## Crystals that contain sulfur: minimum optical phonon frequency, density, maximum zone-centre phonon frequency without LO shift and mean nearest-neighbour distance

For this report, 13 crystals that contain sulfur were studied. Their minimum optical phonon frequency, density, maximum zone-centre phonon frequency without LO shift and mean nearest-neighbour distance, as calculated with PBEsol in the unnamed code, are shown in the table.

```
crystal,structure,min. optical phonon at Γ (cm⁻¹),density (g/cm³),"max. phonon at Γ, no LO shift (cm⁻¹)",mean nearest-neighbour distance (Å)
SnPb3S4,C2/m,49.05,7.167,231.65,2.90
Zn2Pb2SeS3,P3m1,-26.32,5.701,307.39,2.51
AgSbS2,R3m,32.35,5.343,324.35,2.53
RhS2,rutile,-145.52,5.390,439.88,2.31
MgH2SO5,C2/c,73.53,2.570,3075.74,1.38
Sb4SeS5,P2_1/m,20.25,5.008,317.09,2.55
Ca5SeS4,C2/m,103.17,2.954,275.65,2.81
CuBiS2,Pnma,25.30,6.595,324.28,2.35
CdZnS2,R3m,35.01,4.595,334.31,2.37
LaSO,Cmce,59.46,5.483,501.75,2.28
Sn2Se3S,Fmm2,-69.67,5.842,337.75,2.56
K2ZrSb2S6,P-3,63.77,3.450,312.52,2.68
AlS,Pnnm,71.41,2.167,493.89,2.30
```

Looking at the mean nearest-neighbour distance, the two ends of the range are SnPb3S4 with 2.90 Å and MgH2SO5 with 1.38 Å. When the crystals are compared, those with a higher maximum zone-centre phonon frequency without LO shift usually show a smaller mean nearest-neighbour distance, though there may be exceptions. Sn2Se3S departs from this tendency: its maximum zone-centre phonon frequency without LO shift is higher than that of Zn2Pb2SeS3 (337.75 cm⁻¹ against 307.39 cm⁻¹), yet its mean nearest-neighbour distance is larger (2.56 Å against 2.51 Å). Some of the phonon frequencies in the table are listed as negative numbers. These represent imaginary frequencies, and they show that the structure is not stable in the form given here. Calculations like these do not show whether all of these crystals can actually be made, and some of them exist only on paper.